Distance to the site's neighbours and change in volume per atom of point defects in crystals that contain germanium

This table reports calculated distance to the site's neighbours and change in volume per atom for 8 point defects in crystals that contain germanium. The calculations used PBEsol in the unnamed plane-wave code.

```
crystal	crystal structure	defect	mean distance to neighbours (Å)	change in volume (%)
Si9Ge	Cm	3.7% B	2.0527	-3.16
CaCdGeP2	P6_3mc	Sr-doped, cell of 40 atoms	2.9813	0.78
GeN2	Pa-3	B-doped, cell of 24 atoms	1.4154	3.10
SiGe	R-3m	Bi-doped, cell of 28 atoms	2.6741	2.27
SiGe7	Pmn2_1	Sb-doped, cell of 32 atoms	2.6434	2.64
GeSn	C2/m	16.7% Si, +4.5% biaxial strain in the (010) plane	2.9103	-1.76
Si3Ge	P3m1	2.78% P	2.3538	-0.32
CoCuGe2	Pmn2_1	25% Pd	2.6552	3.56
```

Within the present data, the distance to the site's neighbours gives no clear indication of the change in volume per atom. With 2.9813 Å, Sr-doped CaCdGeP2 shows the largest distance to the site's neighbours of the crystals listed, whereas B-doped GeN2 shows the smallest distance to the site's neighbours, 1.4154 Å.